# Crystals of two elements compared by minimum optical phonon frequency and density

The table below lists the minimum optical phonon frequency and density of 16 crystals of two elements, calculated with PET-MAD-S 1.6 in UPET.

| crystal | structure | min. optical phonon at Γ (cm⁻¹) | density (g/cm³) |
|---|---|---|---|
| Pd2Pb | P6_3/mmc | -64 | 12.25 |
| GeS2 | Pa-3 | 33 | 4.20 |
| Cs2S3 | Cmc2_1 | 32 | 3.45 |
| NiSb2 | Pnnm | 84 | 7.89 |
| NbAs | I4_1md | 147 | 7.94 |
| MoSn2 | P6_222 | 83 | 9.53 |
| RhTe2 | CdI2 type | 104 | 8.01 |
| Cu5Mo | P6_322 | 60 | 9.30 |
| VSi2 | I4/mmm | 341 | 4.80 |
| NbCu | P4/nmm | 129 | 8.55 |
| Ga4Ru3 | C2/m | 60 | 8.49 |
| RuMo2 | I4/mmm | 146 | 10.72 |
| Na2O | Pn-3m | -77 | 1.67 |
| Si7Sn | P3m1 | 62 | 3.00 |
| Si5Ge3 | P-43m | 111 | 3.53 |
| TiSi | Pnma | 163 | 4.25 |

The density does not follow the minimum optical phonon frequency in any clear way here. Splitting the table helps here: 4 crystals contain silicon, with a mean minimum optical phonon frequency of 169 cm⁻¹, against 61 cm⁻¹ for the others.

Keep in mind that the table lists imaginary frequencies as negative values, and that a structure with an imaginary frequency is not stable in this form.